Minimum direct gap and electron affinity calculated for films that contain germanium

The following table gives the minimum direct gap and electron affinity of 7 films that contain germanium, as calculated in VASP with LAK. The calculations were performed on crystal structures previously relaxed with LDA.

| crystal | crystal structure | film | minimum direct gap (eV) | electron affinity (eV) |
|---|---|---|---|---|
| GeO2(101) | – | 7 Å, O at the surface | 1.9 | 5.997 |
| Ge2Pb5Se7(110) | – | 15 Å, Ge at the surface | 0.4 | 4.953 |
| Ge3S2O4(101) | – | 7 Å, S at the surface | 1.7 | 4.878 |
| ZnGeAs2(110) | – | 8 Å, As at the surface | 1.2 | 4.521 |
| Ge3Se2O4(101) | – | 7 Å, Se at the surface | 1.3 | 4.332 |
| Zn2Ge2BiAs3(110) | – | 8 Å, Bi at the surface | 0.8 | 4.152 |
| Cs2GeCl6(111) | Fm-3m | 5.7 Å | 3.2 | 3.799 |

Of the crystals in the table, GeO2(101) has the largest electron affinity, at 5.997 eV, and Cs2GeCl6(111) has the smallest, at 3.799 eV. In this table, the electron affinity and the minimum direct gap show no clear relation to each other. The electron affinity of Ge2Pb5Se7(110) (4.953 eV) is close to that of Ge3S2O4(101) (4.878 eV), but the minimum direct gap is clearly different, at 0.4 eV against 1.7 eV.